Calculated maximum zone-centre phonon frequency without LO shift, mean nearest-neighbour distance, formation energy and density of states near the Fermi level of 6 crystals of two elements (PBEsol+D3(BJ), GPAW).

\begin{tabular}{lrrrrr}
\hline
crystal & structure & max. phonon at Γ, no LO shift (cm⁻¹) & mean nearest-neighbour distance (Å) & formation energy (eV/atom) & DOS within 0.2 eV of the Fermi level (states/eV per atom) \\
\hline
Ga4C & Pm-3m & 460.4 & 2.311 & 0.64 & 0.44 \\
LiZn & Fd-3m & 449.2 & 2.572 & -0.21 & 0.29 \\
LiGa & Fd-3m & 391.5 & 2.633 & -0.39 & 0.16 \\
LiAl & Fd-3m & 394.0 & 2.699 & -0.18 & 0.19 \\
SrGa2 & P6/mmm & 237.9 & 2.770 & -0.53 & 0.47 \\
LiCd & Fd-3m & 367.5 & 2.796 & -0.28 & 0.31 \\
\hline
\end{tabular}

At 0.64 eV/atom, the formation energy of Ga4C is the highest formation energy in the table. At −0.53 eV/atom, that of SrGa2 is the lowest formation energy. A higher maximum zone-centre phonon frequency without LO shift tends to go with a higher formation energy, with some exceptions. The trend does not hold for LiZn and LiAl. LiZn has the higher maximum zone-centre phonon frequency without LO shift, 449.2 cm⁻¹ against 394.0 cm⁻¹, but its formation energy is lower, −0.21 eV/atom against −0.18 eV/atom.